# Magnesium-doped crystals that contain germanium: substitution energy, change in volume per atom and distance to the site's neighbours

This data set lists the substitution energy, change in volume per atom and distance to the site's neighbours of 11 magnesium-doped crystals that contain germanium. All values were calculated with PET-OMat-S in UPET 0.3.1.

```
crystal	crystal structure	defect	substitution energy (eV)	change in volume (%)	mean distance to neighbours (Å)
Ac4LiHgGe2	R-3m	Mg-doped, cell of 32 atoms	0.967	-0.113	3.44
Na2Ge3P3	C2/m	Mg-doped, cell of 32 atoms	0.690	-1.345	3.34
GeTe	R3m	Mg-doped, cell of 32 atoms	-1.261	-0.367	3.04
TiNbGe4	Amm2	Mg-doped, cell of 30 atoms	1.875	1.534	2.85
La3ScGe3	P-6m2	Mg-doped, cell of 28 atoms	-0.107	-0.223	2.68
SiGe	Cm	Mg-doped, cell of 32 atoms	1.501	0.911	2.61
Si15Ge	P3m1	Mg-doped, cell of 48 atoms	2.059	1.275	2.58
Si5Ge	Imm2	Mg-doped, cell of 30 atoms	1.800	1.922	2.57
Si9Ge	R3m	Mg-doped, cell of 40 atoms	2.068	1.452	2.57
Si11Ge	P3m1	Mg-doped, cell of 48 atoms	2.062	1.240	2.56
Si4Ge2C	Cm	Mg-doped, cell of 28 atoms	1.621	1.563	2.14
```

Mg-doped Si5Ge has the largest change in volume per atom of all entries, at 1.922 %. At the other end is Mg-doped Na2Ge3P3, with -1.345 %. As a rule, though not without exception, a larger distance to the site's neighbours is accompanied by a smaller change in volume per atom in this set. Mg-doped TiNbGe4 and Mg-doped Si11Ge go against this tendency. The distance to the site's neighbours of Mg-doped TiNbGe4 is larger (2.85 Å compared with 2.56 Å), but its change in volume per atom, at 1.534 %, is larger than the 1.240 % of Mg-doped Si11Ge.

Defect energies are given for neutral defects, with atoms exchanged with the pure elements.